# Table of calculated band gap, mean nearest-neighbour distance and maximum zone-centre phonon frequency without LO shift for crystals of two elements

All values of band gap, mean nearest-neighbour distance and maximum zone-centre phonon frequency without LO shift in the table refer to 7 crystals of two elements and were computed with ABINIT 10.8.3 at the AM05 level.

| crystal | structure | band gap (eV) | mean nearest-neighbour distance (Å) | max. phonon at Γ, no LO shift (cm⁻¹) |
|---|---|---|---|---|
| PbS | rock salt | 0.31 | 2.9612 | 62 |
| AlAg | CsCl type | 0.00 | 2.7569 | 196 |
| AlNi | CsCl type | 0.00 | 2.4818 | 309 |
| BeTe | wurtzite | 2.17 | 2.4301 | 528 |
| CaH2 | fluorite | 0.00 | 2.3355 | 922 |
| BP | zinc blende | 1.13 | 1.9585 | 813 |
| SrB6 | Pm-3m | 0.00 | 1.8908 | 1252 |

The largest mean nearest-neighbour distance in the table is found for PbS, at 2.9612 Å, and the smallest for SrB6, at 1.8908 Å. Across the table, the maximum zone-centre phonon frequency without LO shift generally runs opposite to the mean nearest-neighbour distance: where the mean nearest-neighbour distance is larger, the maximum zone-centre phonon frequency without LO shift is usually lower. This trend does not hold for every pair, however. Of CaH2 and BP, CaH2 has the larger mean nearest-neighbour distance (2.3355 Å against 1.9585 Å), yet its maximum zone-centre phonon frequency without LO shift (922 cm⁻¹) is higher than that of BP (813 cm⁻¹).